### Electron affinity and ionisation energy for a set of films with (100) faces that contain arsenic

The table lists electron affinity and ionisation energy for 9 films with (100) faces that contain arsenic. All values were calculated with PBE in Quantum ESPRESSO.

```
crystal,crystal structure,film,electron affinity (eV),ionisation energy (eV)
Al2GaAs2P(100),Imm2,8.0 Å,4.137,5.37
Al6Sb2AsP3(100),C2,6.1 Å,4.908,5.35
In5AsP4(100),I-4m2,4.2 Å,3.594,5.26
GaIn2As2P(100),Imm2,4.2 Å,3.603,5.22
GaIn4As3P2(100),Imm2,4.2 Å,3.856,5.15
In5Sb4As(100),I-4m2,4.7 Å,4.006,4.81
Al3Ga2Sb4As(100),Imm2,6.5 Å,4.725,4.75
In5Sb3As2(100),I-4m2,6.9 Å,4.329,4.61
In3Sb2As(100),I-4m2,9.2 Å,4.034,4.60
```

- Of all entries, Al2GaAs2P(100) has the highest ionisation energy (5.37 eV) and In3Sb2As(100) the lowest (4.60 eV).
- The electron affinity and the ionisation energy of these crystals vary independently, as far as the table shows.
- A mean ionisation energy of 5.27 eV holds for the 5 crystals that contain phosphorus, against 4.69 eV for the rest.